# Mean nearest-neighbour distance, density and formation energy across crystals of four elements

We calculated mean nearest-neighbour distance, density and formation energy for 21 crystals of four elements with PBEsol, using Quantum ESPRESSO. The table gives the results. Unlike the other columns, the mean atomic mass comes from the formula alone.

| crystal | structure | mean nearest-neighbour distance (Å) | density (g/cm³) | formation energy (eV/atom) | mean atomic mass (u) |
|---|---|---|---|---|---|
| HfAuSiP | P4/nmm | 2.65 | 10.94 | −0.51 | 108.63 |
| Ta2Nb2VN5 | P-6m2 | 2.18 | 10.86 | −1.34 | 66.87 |
| Fe2Co4GePb | P4/mmm | 2.47 | 10.62 | 0.08 | 78.41 |
| Zr2Hf2TiN5 | R-3m | 2.22 | 9.79 | −1.95 | 65.73 |
| TiWAsP | Imm2 | 2.48 | 9.23 | −0.71 | 84.40 |
| ZrTi2Pb3O9 | P4/mmm | 2.13 | 8.25 | −2.40 | 63.50 |
| NiPdSiGe | Pmn2_1 | 2.36 | 7.94 | −0.47 | 66.46 |
| Sr2RuBiO6 | Fm-3m | 2.17 | 6.63 | −1.79 | 58.13 |
| GaNi4CuSe8 | F-43m | 2.40 | 6.47 | −0.31 | 71.41 |
| YScInN3 | P3m1 | 2.30 | 6.37 | −1.25 | 48.45 |
| ZrHfTi2Si4 | Pmmm | 2.63 | 6.30 | −0.57 | 59.72 |
| YNbSeN2 | P-6m2 | 2.21 | 6.27 | −1.42 | 57.76 |
| AlGaIn2N4 | I-4 | 1.97 | 6.13 | −0.52 | 47.80 |
| AlIn3AsN3 | P3m1 | 2.12 | 6.12 | −0.16 | 61.05 |
| SrLi3AuSb2 | R3m | 2.79 | 6.00 | −0.73 | 78.42 |
| MgZnCd2O4 | Amm2 | 2.03 | 5.67 | −1.51 | 47.31 |
| YSc3InN5 | Imm2 | 2.25 | 5.61 | −1.56 | 40.86 |
| Y2Sc5GaN8 | C222 | 2.24 | 5.12 | −1.71 | 36.52 |
| SrGaCuP2 | I-4m2 | 2.58 | 5.05 | −0.58 | 56.57 |
| Mg4CdSe3S2 | I-4m2 | 2.51 | 3.39 | −1.15 | 51.07 |
| SrCa3Zn2P4 | Amm2 | 2.46 | 2.96 | −0.83 | 46.25 |

The density is highest for HfAuSiP, at 10.94 g/cm³, and lowest for SrCa3Zn2P4, at 2.96 g/cm³. A higher mean atomic mass generally goes with a higher density in this set.

The trend does not hold for SrLi3AuSb2 and Sr2RuBiO6. With 78.42 u against 58.13 u, the mean atomic mass of SrLi3AuSb2 is higher, while its density, 6.00 g/cm³ against 6.63 g/cm³, is lower. Although its atoms are heavier, SrLi3AuSb2 is the less dense of the two because they take up more room, 21.70 Å³ per atom against 14.56 Å³ for Sr2RuBiO6. The 3 crystals that contain hafnium have a mean density of 9.01 g/cm³, the others one of 6.59 g/cm³.